Here are the mean nearest-neighbour distance and surface energy I got for 16 films that contain oxygen. All values were calculated in UPET with PET-OMAD-S+D3(BJ).

| crystal | crystal structure | film | mean nearest-neighbour distance (Å) | surface energy (J/m²) |
|---|---|---|---|---|
| Y2O3(0001) | R-3c | 10.0 Å | 2.150 | 1.875 |
| Mg3ZnO4(010) | C2/m | 7.5 Å | 2.026 | 2.634 |
| MgSnO3(0001) | R-3 | 18.8 Å | 2.011 | 1.371 |
| HfO2(100) | P4_2/nmc | 7.1 Å | 1.998 | 1.652 |
| HfTiO4(010) | P2_12_12 | 7.6 Å | 1.903 | 1.795 |
| Ta2ZnO6(001) | C2 | 11.7 Å | 1.864 | 1.683 |
| CuScO2(11-20) | R-3m | 9.6 Å | 1.857 | 1.480 |
| HfSiO4(010) | Cmmm | 9.7 Å | 1.845 | 1.958 |
| TaAlO4(110) | C2/m | 10.9 Å | 1.842 | 1.301 |
| SnSiO4(010) | Cmmm | 12.8 Å | 1.841 | 1.637 |
| Cu2O(111) | Pn-3m | 4.9 Å | 1.821 | 1.270 |
| AlGaO3(0001) | R-3 | 4.4 Å | 1.805 | 1.607 |
| GeO2(0001) | P3_121 | 7.5 Å | 1.757 | 1.098 |
| ZrSiO4(001) | I4_1/a | 10.6 Å | 1.731 | 1.484 |
| TiSiO4(110) | Imm2 | 14.6 Å | 1.655 | 1.345 |
| LiBO2(110) | I-42d | 7.4 Å | 1.542 | 1.288 |

There was a general tendency for a higher surface energy to go with a larger mean nearest-neighbour distance. One exception was HfSiO4(010): its surface energy was higher than that of MgSnO3(0001) (1.958 J/m² against 1.371 J/m²), yet its mean nearest-neighbour distance was smaller (1.845 Å against 2.011 Å). Mg3ZnO4(010) had the highest surface energy in the table (2.634 J/m²), and GeO2(0001) had the lowest surface energy (1.098 J/m²).